The table lists the density of states near the Fermi level, distance to the site's neighbours and change in volume per atom of 11 point defects in crystals that contain molybdenum, calculated with r2SCAN in GPAW 26.7.0.

| crystal | crystal structure | defect | DOS within 0.4 eV of the Fermi level (states/eV per atom) | mean distance to neighbours (Å) | change in volume (%) |
|---|---|---|---|---|---|
| WMo6C7 | P-6m2 | 16.7% V | 0.30 | 2.148 | -1.348 |
| NbAl10Mo | R-3 | 10% Zn | 0.38 | 2.801 | -0.105 |
| HfMo2 | cubic Laves | 12.5% Sc | 0.59 | 3.169 | -0.050 |
| TiMoN2 | P-6 | 16.7% Nb | 0.16 | 2.148 | 0.651 |
| WMo2C3 | P-6m2 | 25% Nb | 0.28 | 2.265 | 1.786 |
| NbW2MoSi8 | Cmmm | 12.5% Ga | 0.29 | 2.673 | 1.797 |
| WMo2 | CdI2 type | 25% Zr | 0.50 | 2.793 | 2.384 |
| Mo | bcc | 6.25% Pb | 0.61 | 2.826 | 2.654 |
| Mo2AlN | P6_3/mmc | 25% P | 0.59 | 2.491 | 4.080 |
| WMoN2 | P3m1 | 12.5% S | 0.45 | 2.496 | 5.095 |
| MoN | P6_3mc | 12.5% Se | 0.41 | 2.424 | 8.903 |

A higher density of states near the Fermi level mostly goes with a larger distance to the site's neighbours. The tendency does not hold for Mo2AlN with 25% P compared with NbAl10Mo with 10% Zn. With density of states near the Fermi level values of 0.59 states/eV per atom and 0.38 states/eV per atom, their distances to the site's neighbours are 2.491 Å and 2.801 Å, so the distance to the site's neighbours of Mo2AlN with 25% P is smaller. Of the crystals listed, Mo with 6.25% Pb has the highest density of states near the Fermi level, at 0.61 states/eV per atom, and TiMoN2 with 16.7% Nb the lowest, at 0.16 states/eV per atom.